### Calculated Young's modulus and lattice parameter a of crystals with the antifluorite structure

This table contains 11 crystals with the antifluorite structure and their Young's modulus and lattice parameter a, each calculated with MACE-MPA-0 in MACE.

| crystal | Young's modulus (GPa) | a (Å) |
|---|---|---|
| Ir2Sb | 150.21 | 6.0370 |
| Pt2Si | 133.94 | 5.7220 |
| Al2Co | 120.55 | 5.6232 |
| Al2Ir | 119.72 | 5.8888 |
| Al2Ru | 87.83 | 5.8746 |
| Mg2Ge | 82.53 | 6.3868 |
| Rh2Bi | 59.63 | 6.1963 |
| Mg2Sn | 56.41 | 6.7744 |
| In2Au | 44.99 | 6.6955 |
| Cd2Pt | 40.20 | 6.4438 |
| Ga2Au | 38.57 | 6.2052 |

Mg2Sn shows the largest lattice parameter a, 6.7744 Å, while Al2Co shows the smallest lattice parameter a, 5.6232 Å. As a rule, though with exceptions, the crystals with a higher Young's modulus have a smaller lattice parameter a. Mg2Sn and Ga2Au run against this tendency: Mg2Sn has the higher Young's modulus (56.41 GPa against 38.57 GPa), yet its lattice parameter a is larger (6.7744 Å against 6.2052 Å). The mean lattice parameter a is 5.7955 Å among the 3 crystals that contain aluminium and 6.3076 Å among the others.